The table lists bulk modulus, mean nearest-neighbour distance and shear modulus for 11 crystals of space group I4/mmm that contain oxygen. All values were obtained from MACE-MPA-0 calculations in MACE 0.3.16.

```
crystal        bulk modulus (GPa)  mean nearest-neighbour distance (Å)  shear modulus (GPa)
Na12I2BrClO4                 30.9                               2.5381                 23.6
Na5Au3O4                     52.8                               2.1967                 30.6
Ba3Au2O6                     79.7                               2.3002                 27.0
Gd2AsO2                      85.2                               2.4744                 13.8
Ba2La2CuO6                   93.4                               2.2491                 43.2
Sr2AlO4                     101.0                               2.1213                 52.1
Ba4ZrHfPb2O12               123.0                               2.2941                 68.0
Sc2CuO4                     144.5                               2.0211                 42.0
Y2PdO4                      153.3                               2.1573                 48.0
Sr4HfTiNb2O12               168.2                               2.1793                 87.1
Sr4Ti2TaNbO12               171.8                               2.1414                 89.8
```

Among all entries, Na12I2BrClO4 has the largest mean nearest-neighbour distance at 2.5381 Å, while Sc2CuO4 has the smallest at 2.0211 Å. Where the bulk modulus is higher, the mean nearest-neighbour distance is usually smaller. Compared with Sr2AlO4, Sr4HfTiNb2O12 has a higher bulk modulus (168.2 GPa versus 101.0 GPa) and yet a larger mean nearest-neighbour distance (2.1793 Å versus 2.1213 Å).